**Comparing band gap and net spin moment per atom in crystals that contain iron**

Using VASP with PBEsol+U, the band gap and net spin moment per atom were calculated for 8 crystals that contain iron. The table below shows what came out. These calculations did not relax the structures themselves. The structures had already been relaxed with PBE. The mean atomic mass is not a result of the calculations. It follows directly from the chemical formula.

| crystal | structure | mean atomic mass (u) | band gap (eV) | net moment per atom (μB) |
|---|---|---|---|---|
| FeF2 | rutile | 31 | 2.85 | 0.00 |
| FeCoF4 | Cmmm | 32 | 2.13 | 0.17 |
| Ba4Nb2AlFeO12 | Amm2 | 50 | 0.87 | 0.25 |
| FeI3O9 | P6_3 | 45 | 1.97 | 0.38 |
| Fe2SnPbO6 | P4/mmm | 53 | 0.00 | 0.84 |
| MnFeAs2O6 | Cm | 36 | 0.00 | 0.90 |
| GeFe2O4 | spinel | 35 | 0.88 | 1.14 |
| Nd2FeO4 | I4/mmm | 58 | 0.00 | 1.29 |

Ba4Nb2AlFeO12 and GeFe2O4 have nearly the same band gap, 0.87 eV and 0.88 eV, but their mean atomic mass differs clearly: 50 u against 35 u. As a rule, crystals with a larger band gap have a lower mean atomic mass, though the rule does not hold in every case. One exception is given by Ba4Nb2AlFeO12 and MnFeAs2O6, with values of band gap of 0.87 eV and 0.00 eV and values of mean atomic mass of 50 u and 36 u. Here the crystal with the larger band gap, Ba4Nb2AlFeO12, has the higher mean atomic mass.